## Crystals with the Heusler structure: volume per atom and density

Below are the volume per atom and density of 12 crystals with the Heusler structure. None of these values is measured: each was calculated with SCAN, using VASP.

```
crystal,volume per atom (Å³),density (g/cm³)
LiIn2Pt,16.930,10.585
Ni2RuSn,13.248,10.566
NbGaFe2,12.677,8.983
ZrNi2Sn,15.155,8.966
ZrGaNi2,13.756,8.399
LiCo2Ge,10.481,7.820
AlGaNi2,11.617,7.651
VFe2Si,10.800,7.331
ZrAlNi2,13.910,7.031
VAlFe2,11.213,7.020
MgSc2Tl,22.199,5.958
Li2MgPb,19.094,5.335
```

At the top of the range for volume per atom is MgSc2Tl, with 22.199 Å³. At the bottom is LiCo2Ge, with 10.481 Å³. In this table there is no clear relation between the volume per atom and the density. The density of a crystal is its mean atomic mass divided by its volume per atom. With the mass in u and the volume in Å³, multiplying by 1.6605 gives the density in g/cm³.